For 18 crystals with the Heusler structure, the maximum zone-centre phonon frequency without LO shift and lattice parameter a were calculated with PBEsol using SIESTA, and the results are collected below. The listed mean atomic mass derives from composition alone, not from the calculations.

| crystal | mean atomic mass (u) | max. phonon at Γ, no LO shift (cm⁻¹) | a (Å) |
|---|---|---|---|
| NaLi2P | 17 | 376.53 | 6.2400 |
| LiGa2Pt | 85 | 368.84 | 6.1128 |
| NaLi2As | 28 | 359.22 | 6.3996 |
| Li2MgSn | 39 | 350.36 | 6.6362 |
| Li2MgPb | 61 | 336.43 | 6.7718 |
| Li2CdPb | 83 | 328.79 | 6.7431 |
| LiIn2Pt | 108 | 325.21 | 6.5515 |
| MnAlCu2 | 52 | 303.82 | 5.8605 |
| NaLi2Sb | 40 | 303.17 | 6.7892 |
| Mg2CdCu | 56 | 262.77 | 6.5602 |
| AlCu2Au | 88 | 260.03 | 6.0277 |
| ScGa2Au | 95 | 226.93 | 6.4920 |
| NiCu2Pb | 98 | 181.31 | 6.1176 |
| NiCu2Bi | 99 | 174.56 | 6.2104 |
| LaTiPt2 | 144 | 172.56 | 6.7889 |
| TiHgPt2 | 160 | 163.18 | 6.3771 |
| ScAuPb2 | 164 | 144.39 | 7.1963 |
| HfGaAu2 | 161 | 133.17 | 6.5356 |

Crystals with a higher mean atomic mass tend to have a lower maximum zone-centre phonon frequency without LO shift. The trend does not hold for LiGa2Pt and NaLi2Sb, among others: LiGa2Pt has the higher mean atomic mass of the two (85 u against 40 u) but a higher maximum zone-centre phonon frequency without LO shift (368.84 cm⁻¹ against 303.17 cm⁻¹). A mean maximum zone-centre phonon frequency without LO shift of 343.57 cm⁻¹ holds for the 8 crystals that contain lithium, compared with 202.27 cm⁻¹ for the remaining ones. The maximum zone-centre phonon frequency without LO shift decreases steadily down the group: NaLi2P 376.53 cm⁻¹, NaLi2As 359.22 cm⁻¹, NaLi2Sb 303.17 cm⁻¹.